Maximum atomic spin moment and distance to the site's neighbours of boron-doped crystals

The table lists the maximum atomic spin moment and distance to the site's neighbours of 6 boron-doped crystals, calculated with r2SCAN+D3(BJ) in the unnamed plane-wave code.

| crystal | crystal structure | defect | max. spin moment of an atom (μB) | mean distance to neighbours (Å) |
|---|---|---|---|---|
| CaZnC2O6 | R-3 | B-doped, cell of 40 atoms | 0.2 | 1.359 |
| Ge3N4 | P31c | B-doped, cell of 28 atoms | 0.3 | 1.604 |
| MgGeN2 | Pna2_1 | B-doped, cell of 32 atoms | 0.3 | 1.614 |
| SiS2 | P2_1/c | B-doped, cell of 36 atoms | 0.2 | 1.932 |
| Mg2SiSnO6 | R3 | B-doped, cell of 40 atoms | 0.2 | 2.170 |
| SnS2 | CdI2 type | B-doped, cell of 27 atoms | 0.3 | 2.359 |

The largest distance to the site's neighbours in the table belongs to B-doped SnS2 (2.359 Å), the smallest to B-doped CaZnC2O6 (1.359 Å). No clear link between maximum atomic spin moment and distance to the site's neighbours appears in these data.